Using SIESTA with LDA, we computed the degree of spin polarisation near the Fermi level and net spin moment per atom of 12 crystals that contain silicon. The table gives the values. All calculations started from structures that had been relaxed with PBE.

| crystal | structure | degree of spin polarisation (%) | net moment per atom (μB) |
|---|---|---|---|
| MnCo2RuSi2 | P-3m1 | 48 | 0.8 |
| V2GaAg4Si | R-3m | 68 | 0.6 |
| HfCoSi | half-Heusler | 12 | 0.2 |
| Mn2CoSi | F-43m | 94 | 0.7 |
| Fe2Si | P-3m1 | 29 | 0.7 |
| CrSi | P6_3/mmc | 37 | 0.9 |
| GaFe2Ag4Si | R-3m | 77 | 0.8 |
| Mn2GaSi | Pmn2_1 | 32 | 1.0 |
| Fe3Ni3Si2 | Pmmm | 60 | 0.8 |
| Mn2GaAg4Si | R-3m | 14 | 1.0 |
| Co6SiGe | P4/mmm | 39 | 0.4 |
| Co3IrSi4 | Pm | 12 | 0.0 |

We found no clear connection between the degree of spin polarisation near the Fermi level and the net spin moment per atom of these crystals.